Band gaps computed for crystals that contain barium

This table lists the band gaps of 7 crystals that contain barium, calculated with LAK in VASP. The crystal structures were relaxed beforehand with PBEsol. The column of mean atomic mass is computed from composition, not from the calculations.

| crystal | structure | band gap (eV) | mean atomic mass (u) |
|---|---|---|---|
| Ba2Ag2CS | P-6m2 | 0.0 | 89.08 |
| BaMn2As2 | I4/mmm | 0.4 | 79.41 |
| Ba2ZrPbO6 | P4/mmm | 1.0 | 66.91 |
| Ba3NbGa3Si2O14 | P321 | 4.3 | 43.23 |
| Ba2LaTaO6 | C2/m | 4.3 | 69.05 |
| BaSr2Hf3O9 | P-3m1 | 4.5 | 66.14 |
| BaSr3HF7 | Amm2 | 4.9 | 44.52 |

Of the crystals listed, BaSr3HF7 has the largest band gap (4.9 eV) and Ba2Ag2CS the smallest (0.0 eV). In general, a larger band gap is accompanied by a lower mean atomic mass, with some exceptions. BaSr2Hf3O9 and Ba3NbGa3Si2O14 run against the tendency: with a band gap of 4.5 eV against 4.3 eV, BaSr2Hf3O9 has the larger band gap, whereas its mean atomic mass, 66.14 u against 43.23 u, is higher.